A table of product of resistivity and mean free path, electron–phonon coupling constant and density of states near the Fermi level for crystals that contain titanium

For this exercise we take 10 crystals that contain titanium and tabulate their product of resistivity and mean free path, electron–phonon coupling constant and density of states near the Fermi level, values that were calculated with r2SCAN using the unnamed code.

```
crystal   structure  resistivity × mean free path (×10⁻¹⁶ Ω m²)  electron–phonon coupling λ  DOS within 0.2 eV of the Fermi level (states/eV per atom)
TiAlNi2     Heusler                                       8.901                         0.7                                                      0.817
TiTa3N2        P3m1                                      11.544                         0.5                                                      0.410
Ti2RuMo     Heusler                                       6.059                         0.5                                                      0.937
TiTaAl2      P4/mmm                                      10.401                         0.3                                                      0.598
Ti2AlN         R-3m                                      14.933                         0.3                                                      0.441
TiTa2N3        Amm2                                      14.336                         0.4                                                      0.492
TiNbCu       P4/nmm                                       7.850                         0.7                                                      0.874
TiNbRuMo      F-43m                                       7.451                         0.5                                                      0.763
Ti3MoSi2       Fmm2                                      13.455                         0.4                                                      0.729
TiTaMo2     Heusler                                       4.999                         0.8                                                      1.181
```

As a rule, though not without exceptions, a larger product of resistivity and mean free path goes together with a lower density of states near the Fermi level in this table. A case that runs against it is TiTa2N3, whose product of resistivity and mean free path of 14.336 ×10⁻¹⁶ Ω m² exceeds the 11.544 ×10⁻¹⁶ Ω m² of TiTa3N2, while its density of states near the Fermi level of 0.492 states/eV per atom is higher than the value for TiTa3N2, 0.410 states/eV per atom. The density of states near the Fermi level is highest for TiTaMo2, at 1.181 states/eV per atom, and lowest for TiTa3N2, at 0.410 states/eV per atom.